Computed minimum direct gap and electron affinity of films that contain mercury

The following 13 films that contain mercury were calculated with HSE06. The program was the unnamed code. The table shows their minimum direct gap and electron affinity.

| crystal | crystal structure | film | minimum direct gap (eV) | electron affinity (eV) |
|---|---|---|---|---|
| CdHgS2(100) | Pna2_1 | 14.3 Å | 1.67 | 4.60 |
| MgZn2Hg2Te5(100) | I-4m2 | 6.7 Å | 1.66 | 3.76 |
| HgZnTe2(110) | I-42d | 11.1 Å | 1.69 | 3.81 |
| Zn3Hg2Se5(100) | Imm2 | 8.2 Å | 2.05 | 4.08 |
| MgHgS2(010) | Cm | 6.2 Å | 2.83 | 3.70 |
| Cd4HgTe4Se(100) | Imm2 | 9.1 Å | 1.96 | 3.84 |
| Cd3Hg2SeS4(100) | I-4m2 | 4.2 Å | 2.29 | 3.73 |
| ZnHgSe2(100) | Pna2_1 | 14.3 Å | 1.52 | 4.51 |
| InHgPSe(11-20) | R3m | 6.3 Å | 1.72 | 4.08 |
| ZnCd2Hg2S5(010) | Cm | 4.1 Å | 2.71 | 3.68 |
| Mg2CdHgTe4(11-20) | P3m1 | 4.6 Å | 3.00 | 3.06 |
| Mg2Zn2HgSe5(100) | I-4m2 | 8.3 Å | 2.23 | 3.84 |
| CdHg2Se2S(100) | Cmc2_1 | 12.8 Å | 1.53 | 4.63 |

The minimum direct gap reaches its maximum for Mg2CdHgTe4(11-20) and its minimum for ZnHgSe2(100). The two values are 3.00 eV and 1.52 eV. An inverse trend is visible. Crystals with a larger electron affinity mostly show a smaller minimum direct gap. Not every pair follows this. Zn3Hg2Se5(100) has an electron affinity of 4.08 eV, and MgZn2Hg2Te5(100) one of 3.76 eV. The minimum direct gap of Zn3Hg2Se5(100) is larger, however, at 2.05 eV compared with 1.66 eV.